I calculated the maximum shift of a host atom, outward shift of the neighbours and density of states near the Fermi level of 10 point defects in crystals that contain selenium with r2SCAN+rVV10 in VASP, and the table below lists the results.

```
crystal     crystal structure                                                       defect  max. shift of a host atom (Å)  mean outward shift of neighbours (Å)  DOS within 0.4 eV of the Fermi level (states/eV per atom)
TaWSe4                  P-6m2                           Se-on-W antisite, cell of 24 atoms                            0.2                                  0.11                                                      0.469
TaMoTe2Se2               P3m1           Te-on-Se antisite (next to 3 Mo), cell of 24 atoms                            0.1                                  0.05                                                      0.413
PtTeSe                   P3m1                                 Te vacancy, cell of 26 atoms                            0.1                                  0.03                                                      0.373
ZrMoTe2Se2                 Pm                                 Mo vacancy, cell of 23 atoms                            0.4                                 −0.01                                                      0.579
ZrTiSe2S2               P-3m1                                 Zr vacancy, cell of 23 atoms                            0.0                                 −0.02                                                      0.439
TaW2MoSe8                Pmm2             W-on-Se antisite (site 1 of 4), cell of 24 atoms                            0.1                                 −0.06                                                      0.066
NbW3Se8                  Pmm2                   Se vacancy (site 1 of 4), cell of 23 atoms                            0.1                                 −0.07                                                      0.335
PtSnSe4                  P2/m  Pt-on-Se antisite (next to 2 Pt and 1 Sn), cell of 24 atoms                            0.3                                 −0.12                                                      0.051
ScGeSbSe4                 R3m                  Se vacancy (next to 3 Ge), cell of 27 atoms                            0.1                                 −0.13                                                      0.344
PtSeS                    P3m1            Pt-on-Se antisite (site 2 of 3), cell of 36 atoms                            0.3                                 −0.14                                                      0.071
```

The Mo vacancy in ZrMoTe2Se2 has the highest density of states near the Fermi level in the table (0.579 states/eV per atom), and the Pt-on-Se antisite in PtSnSe4 has the lowest density of states near the Fermi level (0.051 states/eV per atom). Crystals with a larger outward shift of the neighbours mostly have a higher density of states near the Fermi level as well, though not in every case. The W-on-Se antisite in TaW2MoSe8 and the Se vacancy in ScGeSbSe4 do not fit the trend: outward shift of the neighbours −0.06 Å against −0.13 Å, yet density of states near the Fermi level 0.066 states/eV per atom against 0.344 states/eV per atom, so the density of states near the Fermi level of the W-on-Se antisite in TaW2MoSe8 is lower.